The table below contains 6 crystals of space group P3m1 that contain carbon, together with their density of states near the Fermi level and volume per atom as calculated in VASP 6.6.1 with revPBE. With revPBE, volumes are typically a little larger than measured, and densities correspondingly a little too low.

```
crystal    DOS within 0.2 eV of the Fermi level (states/eV per atom)  volume per atom (Å³)
Ge2Sn3C                                                        0.315                 24.61
VFeC                                                           0.917                 10.37
HfAl2W3C2                                                      0.400                 14.18
TiAl2W3C2                                                      0.431                 13.53
HfMoC                                                          0.643                 14.35
WMoC                                                           0.502                 12.75
```

On the whole, a higher density of states near the Fermi level goes together with a smaller volume per atom in this table. An exception is found in HfMoC and TiAl2W3C2: although the density of states near the Fermi level of HfMoC is higher (0.643 states/eV per atom against 0.431 states/eV per atom), its volume per atom is larger than that of TiAl2W3C2 (14.35 Å³ against 13.53 Å³). Among these crystals, the volume per atom of Ge2Sn3C is the largest, at 24.61 Å³. That of VFeC is the smallest, at 10.37 Å³.